### Exercise on films with (001) faces: electron affinity, minimum direct gap and ionisation energy

Using GPAW at the PW91 level, we computed the electron affinity, minimum direct gap and ionisation energy of 9 films with (001) faces. The table collects these results. Before the calculations, all structures were relaxed with a different method, PBE.

```
crystal         crystal structure    film  electron affinity (eV)  minimum direct gap (eV)  ionisation energy (eV)
BaWO4(001)                 I4_1/a   9.7 Å                    2.54                    4.478                   7.013
SiO2(001)                P4_12_12  12.4 Å                    3.82                    4.111                   7.894
MgO(001)                rock salt   4.3 Å                    2.01                    3.317                   5.325
HfO2(001)                  rutile   8.1 Å                    2.12                    3.204                   5.274
NaLuO2(001)              I4_1/amd   5.0 Å                    1.81                    2.744                   4.550
Ag2CO3(001)                P2_1/m  15.0 Å                    5.35                    0.887                   6.142
WSBr(001)                   F-43m  10.1 Å                    3.95                    0.719                   4.673
Co2SbAsS2(001)               P2_1  17.2 Å                    4.56                    0.417                   4.858
Sc2AlN3(001)               I4/mmm  13.1 Å                    2.94                    0.193                   3.138
```

In most cases, the crystal with the higher ionisation energy also has the larger minimum direct gap. The tendency does not hold for Ag2CO3(001) and HfO2(001). The ionisation energy of Ag2CO3(001) is higher, 6.142 eV against 5.274 eV, but its minimum direct gap, 0.887 eV, is smaller than that of HfO2(001), 3.204 eV.